## Computed band gap, density and lattice parameter a for crystals of space group Pn-3m

The table lists band gap, density and lattice parameter a for 7 crystals of space group Pn-3m, calculated with vdW-DF-C09 in SIESTA.

\begin{tabular}{lrrr}
\hline
crystal & band gap (eV) & density (g/cm³) & a (Å) \\
\hline
Sr2ClF3 & 5.86 & 3.77 & 6.176 \\
Li2O & 2.60 & 1.33 & 4.210 \\
Na2O & 0.68 & 1.63 & 5.019 \\
Cu2O & 0.51 & 6.21 & 4.245 \\
Hg2O & 0.00 & 10.41 & 5.105 \\
Ag2O & 0.00 & 7.25 & 4.735 \\
In2O & 0.00 & 6.12 & 5.109 \\
\hline
\end{tabular}

In most pairs of crystals, the one with the larger band gap has the lower density. An exception: Sr2ClF3 has a larger band gap than Li2O (5.86 eV, 2.60 eV), while its density of 3.77 g/cm³ is higher than the 1.33 g/cm³ of Li2O.